The entropy at 298 K and longitudinal speed of sound of crystals of the Cu3Au type

The table below lists the entropy at 298 K and longitudinal speed of sound of 15 crystals of the Cu3Au type, all calculated with PBEsol in VASP.

| crystal | entropy at 298 K (J/(K·mol of atoms)) | longitudinal speed of sound (km/s) |
|---|---|---|
| NbIr3 | 32.96 | 5.8 |
| TiIr3 | 32.56 | 5.6 |
| Zr3Al | 32.94 | 5.5 |
| HfIr3 | 35.94 | 5.1 |
| TiZn3 | 33.44 | 5.0 |
| CuIr3 | 38.50 | 5.0 |
| Sc3In | 36.35 | 4.9 |
| Pt3Ru | 37.44 | 4.9 |
| ScGa3 | 35.02 | 4.7 |
| InCu3 | 37.95 | 4.5 |
| LuPd3 | 38.76 | 4.4 |
| MgAg3 | 39.29 | 4.0 |
| LiGa3 | 37.51 | 3.9 |
| InAu3 | 52.55 | 3.2 |
| CaLa3 | 52.81 | 2.9 |

The highest entropy at 298 K belongs to CaLa3 (52.81 J/(K·mol of atoms)), while TiIr3 has the lowest (32.56 J/(K·mol of atoms)). On the whole, the longitudinal speed of sound and the entropy at 298 K move in opposite directions: where the longitudinal speed of sound is higher, the entropy at 298 K is usually lower. One exception is CuIr3. Its longitudinal speed of sound of 5.0 km/s is higher than the 4.7 km/s of ScGa3, but its entropy at 298 K, at 38.50 J/(K·mol of atoms), is higher than that of ScGa3, at 35.02 J/(K·mol of atoms).